Volume per atom and Debye temperature of crystals of space group P4/mmm

The volume per atom and Debye temperature tabulated here were calculated for 8 crystals of space group P4/mmm. The calculations used PBEsol and were run in SIESTA 5.4.2.

```
crystal    volume per atom (Å³)  elastic Debye temperature (K)
MgCdO2                   11.647                          506.0
MgZnO2                    9.586                          695.6
Al3Cu                    14.584                          503.6
SiGePb6O2                24.471                          165.9
ZrTaC2                   11.760                          653.6
Pb2TeS                   30.376                          201.4
Sc3InN4                  11.630                          735.1
CaHfSO2                  16.675                          466.0
```

Of the crystals listed, Sc3InN4 has the highest Debye temperature, at 735.1 K, and SiGePb6O2 the lowest Debye temperature, at 165.9 K. There is a general tendency for the Debye temperature to be lower where the volume per atom is larger, although the pattern is not strict. An exception is ZrTaC2 compared with MgCdO2: although the volume per atom of ZrTaC2 is larger (11.760 Å³ against 11.647 Å³), its Debye temperature is higher (653.6 K against 506.0 K).